Each row gives the calculated maximum shift of a host atom and density of states near the Fermi level of one of 13 point defects in crystals that contain niobium (PBEsol, VASP 6.6.1).

```
crystal    crystal structure                                                     defect  max. shift of a host atom (Å)  DOS within 0.4 eV of the Fermi level (states/eV per atom)
TaNbO3                    Cm                           O interstitial, cell of 31 atoms                           1.06                                                      0.254
TaNbC2                   P-6                 Ta vacancy (site 1 of 3), cell of 35 atoms                           0.98                                                      0.340
TiNbPb2O6             P4/mmm                           H interstitial, cell of 31 atoms                           0.55                                                      0.195
NbSiC2                   R3m                           O interstitial, cell of 29 atoms                           0.51                                                      0.388
TiNbCo4                F-43m                        Ti-on-Co antisite, cell of 24 atoms                           0.10                                                      1.359
ZrNb2            cubic Laves                        Zr-on-Nb antisite, cell of 24 atoms                           0.07                                                      1.546
NbSiAs                P4/nmm                               As vacancy, cell of 23 atoms                           0.05                                                      0.325
Hf2TiNbN4               Pmmm                        Nb-on-Ti antisite, cell of 32 atoms                           0.05                                                      0.397
HfTiNbN3                I4mm  N vacancy (next to 4 Hf, 1 Nb and 1 Ti), cell of 29 atoms                           0.05                                                      0.383
TaNbN                   P3m1                           H interstitial, cell of 28 atoms                           0.04                                                      0.401
Nb2VN3                   R32                         Nb-on-V antisite, cell of 24 atoms                           0.03                                                      0.176
TaNb2N3                P-6m2                 N vacancy (next to 6 Nb), cell of 23 atoms                           0.01                                                      0.299
NbW4                  I4/mmm  Nb-on-W antisite (next to 4 Nb and 4 W), cell of 25 atoms                           0.01                                                      0.429
```

The density of states near the Fermi level hardly separates the O interstitial in NbSiC2 (0.388 states/eV per atom) from the N vacancy in HfTiNbN3 (0.383 states/eV per atom), but the maximum shift of a host atom does: 0.51 Å against 0.05 Å. The maximum shift of a host atom does not follow the density of states near the Fermi level in any clear way here.